The table lists the calculated lattice parameter a and elastic constant C13 of 15 crystals of space group I4/mcm, obtained with MACE-MPA-0 in MACE 0.3.16. The column for mean atomic mass reflects the formula alone, not the calculations.

```
crystal    a (Å)  C13 (GPa)  mean atomic mass (u)
SrSbNO2     5.77      84.67                  51.1
NiMo2       5.94     197.10                  83.5
CaOsS3      5.99      62.30                  65.3
Ga2Ge       6.19      50.39                  70.7
Nb2Ni       6.22     144.65                  81.5
In2Ni       6.42      40.80                  96.1
Ca3TiO5     6.61      63.22                  27.6
Sr3TiO5     7.00      53.87                  43.4
KInS2       7.94       4.22                  54.5
RbInS2      8.18       4.42                  66.1
CsInS2      8.52       3.12                  78.0
InTlTe2     8.73      12.05                 143.6
Ba4NaBi3O   8.82      17.95                 135.0
Ba2Mg       8.89       7.51                  99.7
BaCu2B2O6   9.16      17.49                  34.7
```

- Crystals with a higher elastic constant C13 generally have a smaller lattice parameter a.
- Ba4NaBi3O departs from this: its elastic constant C13 is higher than that of KInS2 (17.95 GPa against 4.22 GPa), yet its lattice parameter a is larger (8.82 Å against 7.94 Å).
- The mean elastic constant C13 is 127.52 GPa for the 3 crystals that contain nickel and 31.77 GPa for the remainder.
- The elastic constant C13 ranges from 3.12 GPa for CsInS2 to 197.10 GPa for NiMo2.